## Calculated volume per atom and density for crystals that contain silicon

Table of volume per atom and density, calculated with PBEsol in the unnamed code, covering 7 crystals that contain silicon. The mean atomic mass needs no calculation beyond the formula.

```
crystal             mean atomic mass (u)  volume per atom (Å³)  density (g/cm³)
Pd3Pt3SiGe2 (Pm)                  119.76                14.774            13.46
Si5Sn3 (R3m)                       62.07                25.099             4.11
SiPbC2 (P3m1)                      64.83                14.001             7.69
WSiGe (F222)                       94.85                14.141            11.14
Ir5Si3Ge2 (P4/mmm)                119.06                13.671            14.46
SrAg2Si2 (I4/mmm)                  71.91                19.535             6.11
CrSi (P2_13)                       40.04                11.759             5.65
```

Of all entries, Ir5Si3Ge2 shows the highest density (14.46 g/cm³) and Si5Sn3 the lowest (4.11 g/cm³). There is a general tendency here for a higher density to go with a higher mean atomic mass. The trend fails for SiPbC2 and SrAg2Si2. Although the density of SiPbC2 is higher (7.69 g/cm³, against 6.11 g/cm³), its mean atomic mass is lower, at 64.83 u against 71.91 u. The heavier atoms of SrAg2Si2 would raise its density, but a volume per atom of 19.535 Å³, against 14.001 Å³ for SiPbC2, more than offsets them. Hence SrAg2Si2 is the less dense.